### Computed minimum direct gap and mean nearest-neighbour distance for crystals of space group Amm2

The table reports minimum direct gap and mean nearest-neighbour distance for 14 crystals of space group Amm2. These values were not measured but calculated, with LAK in VASP.

```
crystal      minimum direct gap (eV)  mean nearest-neighbour distance (Å)
HfTiSn2O6                        2.3                                 1.98
PbZrO3                           3.5                                 2.11
KScZr2O6                         4.2                                 2.10
ScTaPb2O6                        3.6                                 2.05
BaTiO3                           3.1                                 2.10
Ba2TiSnO6                        3.3                                 2.15
Ba2HfTiO6                        3.5                                 2.15
KYTi2O6                          3.1                                 2.04
Be3CdSeS3                        2.6                                 2.23
SrZrO3                           4.4                                 2.18
Mg3CdSeS3                        2.8                                 2.49
ScNbPb2O6                        3.2                                 2.06
GeSnO3                           3.4                                 1.97
AlGaIn2AsP3                      1.4                                 2.46
```

Values of the minimum direct gap range from 1.4 eV for AlGaIn2AsP3 to 4.4 eV for SrZrO3. For the crystals considered here, minimum direct gap and mean nearest-neighbour distance vary largely independently of each other. For the remaining crystals the mean minimum direct gap is 2.3 eV, whereas for the 11 crystals that contain oxygen it is 3.4 eV.